The table below lists the volume per atom, lattice parameter c and formation energy of 10 crystals of space group P-31c that contain fluorine, all calculated with PBE+U in VASP.

| crystal | volume per atom (Å³) | c (Å) | formation energy (eV/atom) |
|---|---|---|---|
| LiNiPbF6 | 13.1 | 9.88 | -2.55 |
| NaCaFeF6 | 14.1 | 9.64 | -3.30 |
| LiCrPbF6 | 14.4 | 10.62 | -3.00 |
| LiCrCdF6 | 12.6 | 9.72 | -2.93 |
| NaNiHgF6 | 13.9 | 9.37 | -2.10 |
| CaMgCoF6 | 13.2 | 9.80 | -3.49 |
| EuAlCuF6 | 14.6 | 10.10 | -3.34 |
| CrCoAgF6 | 13.0 | 8.94 | -2.35 |
| CrCdCuF6 | 13.7 | 9.59 | -2.42 |
| MnCoCuF6 | 12.3 | 9.29 | -2.36 |

Crystals with a higher formation energy mostly have a smaller lattice parameter c, although this is a tendency rather than a strict rule. The tendency does not hold for LiNiPbF6 and NaCaFeF6. The formation energy of LiNiPbF6 is higher, -2.55 eV/atom against -3.30 eV/atom, but its lattice parameter c, 9.88 Å, is larger than that of NaCaFeF6, 9.64 Å. LiCrPbF6 and CaMgCoF6 likewise do not follow the pattern, because LiCrPbF6 combines the higher formation energy (-3.00 eV/atom versus -3.49 eV/atom) with a lattice parameter c that is larger (10.62 Å versus 9.80 Å). Among the crystals that contain lithium, 3 in number, the lattice parameter c averages 10.07 Å. The other crystals average 9.53 Å.